**Density of states near the Fermi level and distance to the site's neighbours of point defects in crystals that contain germanium**

The values in this table are density of states near the Fermi level and distance to the site's neighbours for 13 point defects in crystals that contain germanium, calculated in VASP at the PBEsol level.

| crystal | crystal structure | defect | DOS within 0.4 eV of the Fermi level (states/eV per atom) | mean distance to neighbours (Å) |
|---|---|---|---|---|
| CuAg5Ge2 | Pmm2 | 12.5% Zn | 0.261 | 2.79 |
| Ti2Zn3Ge3 | C2/m | 16.7% Ga | 0.375 | 2.79 |
| TiGe2 | Fddd | 12.5% Ta | 0.347 | 2.78 |
| Ti4Ni4Si3Ge | Pm | 12.5% Sc | 0.594 | 2.74 |
| Si2GeSn2 | Imm2 | 25% In | 0.190 | 2.73 |
| SiGe3Sn4 | P3m1 | 25% In, +3% biaxial strain in the (0001) plane | 0.302 | 2.72 |
| Pd2Pt2Si3Ge | Pm | 8.33% Ga | 0.255 | 2.66 |
| Li4ZnAg2Ge | R3m | Si-doped, cell of 32 atoms | 0.271 | 2.63 |
| SiGeSn2 | P3m1 | Ga-doped, cell of 32 atoms | 0.131 | 2.54 |
| Co4SiGe | Pmc2_1 | 6.25% Fe | 1.031 | 2.52 |
| Ni2Pd4Ge3 | Amm2 | 6.25% Li | 0.252 | 2.52 |
| Ti3Co3SiGe2 | P-6 | 16.7% As | 0.774 | 2.51 |
| Si2GeC | P3m1 | As-doped, cell of 32 atoms | 0.156 | 2.42 |

With distances to the site's neighbours of 2.52 Å and 2.51 Å, Ni2Pd4Ge3 with 6.25% Li and Ti3Co3SiGe2 with 16.7% As are very close in distance to the site's neighbours. Their densities of states near the Fermi level, 0.252 states/eV per atom and 0.774 states/eV per atom, are not. The distance to the site's neighbours does not say much about the density of states near the Fermi level here. The two do not follow any clear pattern.